For 10 crystals that contain gallium, formation energy and mean nearest-neighbour distance were calculated with r2SCAN using VASP. The results are listed below. Mean atomic mass comes directly from the chemical formula, not from the calculations.

```
crystal,structure,mean atomic mass (u),formation energy (eV/atom),mean nearest-neighbour distance (Å)
Ga3PN2,Imm2,45,-0.45,2.02
Ga6O,R-3m,62,-0.38,2.10
La2ScGaO6,Fm-3m,49,-3.35,2.12
Ga2Au2TeS3,C2,95,-0.41,2.36
Al2Ga2SbAs3,P3m1,67,-0.44,2.48
AlGa4In3As8,Pm,78,-0.42,2.49
Ga2CdPbAs4,I-42m,95,-0.23,2.53
LuGa5Co,P4/mmm,83,-0.44,2.57
GaAgTe2,Ima2,108,-0.27,2.65
GaIn5Sb6,P-4m2,115,-0.22,2.80
```

The largest mean nearest-neighbour distance in the table belongs to GaIn5Sb6 at 2.80 Å, the smallest to Ga3PN2 at 2.02 Å. The table shows a tendency for mean atomic mass to be higher where mean nearest-neighbour distance is larger. Compare AlGa4In3As8 and Ga2Au2TeS3: AlGa4In3As8 has the larger mean nearest-neighbour distance (2.49 Å, 2.36 Å), yet its mean atomic mass of 78 u is lower than that of Ga2Au2TeS3, 95 u.